Table of density, formation energy, lattice parameter b and volume per atom for crystals of space group Immm that contain fluorine

Below are 8 crystals of space group Immm that contain fluorine with their density, formation energy, lattice parameter b and volume per atom, all computed with SevenNet-l3i5 using SevenNet 0.13.0.

| crystal | density (g/cm³) | formation energy (eV/atom) | b (Å) | volume per atom (Å³) |
|---|---|---|---|---|
| Cs2CdClF3 | 4.23 | -2.275 | 5.257 | 26.4 |
| Ag3SF2 | 6.61 | -0.677 | 5.048 | 16.5 |
| GaSnF5 | 4.12 | -2.492 | 6.872 | 16.3 |
| Sr2CaF6 | 3.84 | -3.972 | 5.754 | 15.8 |
| AlInCu2F8 | 4.18 | -2.309 | 6.793 | 13.9 |
| MgZn3F8 | 4.30 | -2.658 | 6.736 | 12.0 |
| Mg3ZnF8 | 3.48 | -3.268 | 6.675 | 11.5 |
| NaLi2F3 | 2.57 | -2.862 | 4.412 | 10.1 |

The lattice parameter b is largest for GaSnF5 (6.872 Å) and smallest for NaLi2F3 (4.412 Å). No pattern connecting lattice parameter b and density emerges from this table.